## Results table: formation energy and density of crystals that contain hafnium

Below are 7 crystals that contain hafnium with their formation energy and density, as calculated using the unnamed plane-wave code with r2SCAN.

```
crystal	structure	formation energy (eV/atom)	density (g/cm³)
BaSrHf2O6	Fm-3m	-3.6313	7.883
Ba3HfTi2O9	Cmm2	-3.4895	6.788
HfPbO3	P4/mbm	-2.7446	10.339
HfTa3C4	I4/mmm	-0.8576	14.021
HfPtSi	Pnma	-1.1635	13.896
ZrHfTi2MoN5	Cm	-1.5924	8.283
Sr2HfTaO6	P4/mmm	-3.3469	7.743
```

At the top of the density range sits HfTa3C4 with 14.021 g/cm³. At the bottom is Ba3HfTi2O9 with 6.788 g/cm³. Density and formation energy tend to rise together here, with some exceptions. One exception: BaSrHf2O6 has the higher density (7.883 g/cm³ against 6.788 g/cm³ for Ba3HfTi2O9), yet its formation energy (-3.6313 eV/atom) is lower than that of Ba3HfTi2O9 (-3.4895 eV/atom). Of the crystals in the table, 4 contain oxygen. Their mean density is 8.188 g/cm³, compared with 12.067 g/cm³ for the remainder.